Crystals that contain titanium: volume per atom, minimum optical phonon frequency and maximum zone-centre phonon frequency without LO shift

The following volume per atom, minimum optical phonon frequency and maximum zone-centre phonon frequency without LO shift values were obtained from SevenNet 0.13.0 calculations with SevenNet-l3i5. The set comprised 10 crystals that contain titanium.

```
crystal	structure	volume per atom (Å³)	min. optical phonon at Γ (cm⁻¹)	max. phonon at Γ, no LO shift (cm⁻¹)
HfTi2Pb3S9	Cmmm	23.16	-107	459.41
TiVO4	I-4m2	11.60	20	488.96
PbTiO3	Amm2	13.11	64	587.78
ZrTiMn2O6	R3	11.98	137	631.19
TiMnPb2O6	P4/mmm	12.26	-107	646.91
Hf3TiO8	Cmmm	10.52	-242	682.95
Ba2SrTi3O9	Cmmm	12.85	-204	703.92
ZrTiPb2O6	P4/mcc	13.58	-293	781.26
Ca2ZrTiO6	P4/mcc	12.59	-230	871.46
Ca3ZrTi2O9	P-3m1	12.78	-183	890.37
```

The volume per atom ranged from 10.52 Å³ for Hf3TiO8 to 23.16 Å³ for HfTi2Pb3S9. Across these crystals, the volume per atom gave no useful indication of the minimum optical phonon frequency.

Imaginary phonon frequencies were entered in the table as negative values. Each of these meant that the structure was not stable in the form that was computed. These calculations did not establish whether every crystal listed could be made. Some of them existed only on paper.